## Point defects in crystals that contain oxygen: maximum atomic spin moment, maximum gap near the Fermi level, distance to the site's neighbours and change in volume per atom

This section looks at 8 point defects in crystals that contain oxygen. For each of them, the maximum atomic spin moment, maximum gap near the Fermi level, distance to the site's neighbours and change in volume per atom were calculated with PBEsol, using the unnamed plane-wave code.

\begin{tabular}{lrrrrrr}
\hline
crystal & crystal structure & defect & max. spin moment of an atom (μB) & max. gap near the Fermi level (eV) & mean distance to neighbours (Å) & change in volume (\%) \\
\hline
GaBO3 & R-3c & Sn-doped, cell of 40 atoms & 0.18 & 2.8 & 2.1922 & 4.17 \\
Ta3NbN4O4 & Cm & 25\% C & 0.32 & 1.3 & 2.0014 & 1.93 \\
LaAlO3 & R-3c & Zn-doped, cell of 70 atoms & 0.12 & 3.9 & 1.9993 & 0.91 \\
HfTi3O8 & Cm & 6.25\% N & 0.50 & 0.9 & 1.9189 & 0.70 \\
Ba2ZrTiO6 & Fm-3m & N-doped, cell of 40 atoms & 0.48 & 1.6 & 2.0614 & 0.55 \\
Ta2O5 & Cmmm & 12.5\% Pd & 0.20 & 1.0 & 1.9626 & -0.70 \\
Sc2AlGaO6 & Cm & 25\% Mg & 0.37 & 2.9 & 1.9748 & -0.95 \\
BiFeO3 & R3c & Ag-doped, cell of 30 atoms & 3.46 & 0.2 & 2.4946 & -3.30 \\
\hline
\end{tabular}

As a rough trend, the maximum atomic spin moment is smaller for crystals whose maximum gap near the Fermi level is larger. N-doped Ba2ZrTiO6 departs from this tendency: its maximum gap near the Fermi level is larger than that of Ta2O5 with 12.5% Pd (1.6 eV against 1.0 eV), yet its maximum atomic spin moment is larger (0.48 μB against 0.20 μB). Among these crystals, the maximum gap near the Fermi level is largest for Zn-doped LaAlO3 (3.9 eV) and smallest for Ag-doped BiFeO3 (0.2 eV).